The table lists the electron affinity, ionisation energy and band gap of 11 sheets that contain iodine, calculated with r2SCAN+rVV10 in VASP 6.6.1. Before these calculations, each structure was relaxed with PBE+D3(BJ).

| crystal | form | electron affinity (eV) | ionisation energy (eV) | band gap (eV) |
|---|---|---|---|---|
| BiSbSe2I2 | 2 layers | 4.646 | 6.27 | 1.626 |
| PbI2 | single layer | 3.642 | 6.62 | 2.975 |
| CdI2 | 4 layers | 3.987 | 6.57 | 2.584 |
| Li4I2O | 3 layers | 1.391 | 6.27 | 4.882 |
| SbI3 | 3 layers | 3.906 | 6.17 | 2.266 |
| BiI3 | 2 layers | 3.889 | 6.65 | 2.766 |
| AuI | single layer | 3.155 | 5.09 | 1.935 |
| CrI2 | 2 layers | 4.424 | 4.82 | 0.392 |
| NbIBrO | 2 layers | 4.495 | 5.61 | 1.118 |
| SbAsI6 | 2 layers | 3.965 | 6.15 | 2.187 |
| AgI | 3 layers | 3.901 | 5.75 | 1.852 |

Where the ionisation energy is higher, the band gap is mostly larger too. Compare BiSbSe2I2 with SbAsI6: ionisation energy 6.27 eV against 6.15 eV, band gap 1.626 eV against 2.187 eV. The ionisation energy of BiSbSe2I2 is higher, yet its band gap is smaller.